We calculated the maximum atomic spin moment and density of states near the Fermi level of 19 films that contain iron. The method was PBE. The calculations ran in GPAW 26.7.0. The structures used here come from an earlier relaxation with PBEsol.

| crystal | crystal structure | film | max. spin moment of an atom (μB) | DOS within 0.2 eV of the Fermi level (states/eV per atom) |
|---|---|---|---|---|
| FeGe(001) | P2_13 | 9.2 Å | 1.91 | 0.955 |
| InFeCo2(110) | Heusler | 8.3 Å | 2.70 | 0.880 |
| Fe2SnSb3(010) | – | 13 Å, Sn at the surface | 1.39 | 0.610 |
| Fe3Pt(111) | Cu3Au type | 10.6 Å | 2.78 | 1.230 |
| Fe2TeSe(100) | Pmmn | 7.8 Å | 1.38 | 1.111 |
| FeCoB(110) | Fmmm | 5.3 Å | 2.61 | 0.905 |
| FeNi(11-20) | WC type | 7.4 Å | 2.89 | 1.041 |
| Fe2Co3Si4(111) | – | 9 Å, Fe at the surface | 2.65 | 0.366 |
| FeCo3Pd2(11-20) | – | 8 Å, Fe at the surface | 2.96 | 1.063 |
| FeF2(001) | rutile | 4.2 Å | 3.67 | 0.366 |
| FePt(101) | P4/mmm | 6.5 Å | 2.94 | 0.908 |
| FeCo4(001) | C2/m | 5.3 Å | 2.39 | 1.151 |
| LaFe2BiP(101) | – | 7 Å, Bi at the surface | 1.92 | 0.633 |
| Fe3NiPt(001) | – | 13 Å, Pt at the surface | 2.73 | 0.845 |
| Fe3Ni2(001) | – | 13 Å, Ni at the surface | 2.60 | 0.921 |
| Fe2AsI(11-20) | P-6m2 | 7.5 Å | 2.44 | 0.973 |
| Mn3FeAs2(100) | – | 7 Å, Fe at the surface | 3.20 | 0.812 |
| GaFe3(0001) | P6_3/mmc | 6.2 Å | 2.26 | 0.979 |
| MnGaFeBi(100) | Pmn2_1 | 8.2 Å | 3.29 | 0.651 |

Compare the density of states near the Fermi level with the maximum atomic spin moment. No clear pattern appears.